Maximum atomic spin moment and maximum gap near the Fermi level across point defects in crystals that contain aluminium

For this table we took 11 point defects in crystals that contain aluminium and ran HSE03 calculations in VASP to get their maximum atomic spin moment and maximum gap near the Fermi level. The geometries came from an earlier relaxation with PBEsol.

| crystal | crystal structure | defect | max. spin moment of an atom (μB) | max. gap near the Fermi level (eV) |
|---|---|---|---|---|
| ScAl3N4 | P3m1 | Cd-doped, cell of 32 atoms | 0.2 | 2.721 |
| AlGa5Se3S3 | – | Se-on-Ga antisite (next to 1 Al, 2 S and 1 Se), sheet, cell of 36 atoms | 0.2 | 1.878 |
| Al2SeS | – | Al vacancy (next to 1 Al and 3 S), sheet, cell of 35 atoms | 0.1 | 1.864 |
| AlGaCu2O4 | P-3m1 | Ga vacancy, cell of 31 atoms | 0.2 | 1.680 |
| AlP | zinc blende | Al vacancy, cell of 31 atoms | 0.3 | 1.070 |
| Al2In3P5 | Imm2 | P vacancy (site 1 of 3), cell of 29 atoms | 0.2 | 0.999 |
| Y2AlN3 | R3 | N vacancy (next to 1 Al and 3 Y), cell of 23 atoms | 0.2 | 0.961 |
| InAlSb2 | P3m1 | In interstitial, cell of 37 atoms | 0.0 | 0.885 |
| AlAs | wurtzite | As interstitial, cell of 37 atoms | 0.1 | 0.716 |
| Al3AsP2 | P3m1 | P interstitial, −1.2% biaxial strain in the (0001) plane, cell of 25 atoms | 0.3 | 0.492 |
| Al3In2As5 | Imm2 | As vacancy (next to 4 Al), cell of 29 atoms | 0.1 | 0.221 |

The maximum atomic spin moments and maximum gaps near the Fermi level in the table did not line up in any clear way. Cd-doped ScAl3N4 stood out with the largest maximum gap near the Fermi level of the set, 2.721 eV, and the As vacancy in Al3In2As5 with the smallest maximum gap near the Fermi level, 0.221 eV. The 3 crystals that contain arsenic had a mean maximum gap near the Fermi level of 0.476 eV, compared with 1.507 eV for the others.